**Crystals that contain silicon, calculated elastic constant C11 and transverse speed of sound**

The table lists the elastic constant C11 and transverse speed of sound of 13 crystals that contain silicon, calculated with SevenNet-l3i5 in SevenNet.

\begin{tabular}{lrrr}
\hline
crystal & structure & C11 (GPa) & transverse speed of sound (km/s) \\
\hline
Ba2Si & antifluorite & 46.7 & 1.50 \\
Si3Sn5 & P3m1 & 71.3 & 1.83 \\
SiGe3 & P-4m2 & 121.1 & 2.73 \\
Co2NiMoSi8 & R3m & 195.5 & 2.45 \\
CdSiN2 & P3m1 & 198.6 & 3.13 \\
CoNiIrSi6 & I4mm & 209.2 & 2.29 \\
Ru8Si7Ge & R3 & 228.7 & 2.56 \\
MnSi2 & I4/mcm & 243.6 & 3.69 \\
HfMoSiC & R3m & 266.6 & 2.77 \\
ZnSiO3 & R32 & 302.8 & 3.73 \\
Nb3Si & Pm-3n & 331.1 & 3.33 \\
VSiC2 & P6\_3mc & 354.7 & 4.08 \\
Mo3Si & Pm-3n & 385.2 & 2.93 \\
\hline
\end{tabular}

The transverse speed of sound is highest for VSiC2 (4.08 km/s) and lowest for Ba2Si (1.50 km/s). Crystals with a higher transverse speed of sound mostly have a higher elastic constant C11 as well. SiGe3 and CoNiIrSi6 go against this. SiGe3 has the higher transverse speed of sound (2.73 km/s against 2.29 km/s), yet its elastic constant C11 is lower: 121.1 GPa against 209.2 GPa. Though SiGe3 and HfMoSiC differ little in transverse speed of sound (2.73 km/s against 2.77 km/s), their elastic constants C11 differ clearly (121.1 GPa against 266.6 GPa). Whether each of these crystals can actually be made is not established by the calculations, and some are known only on paper.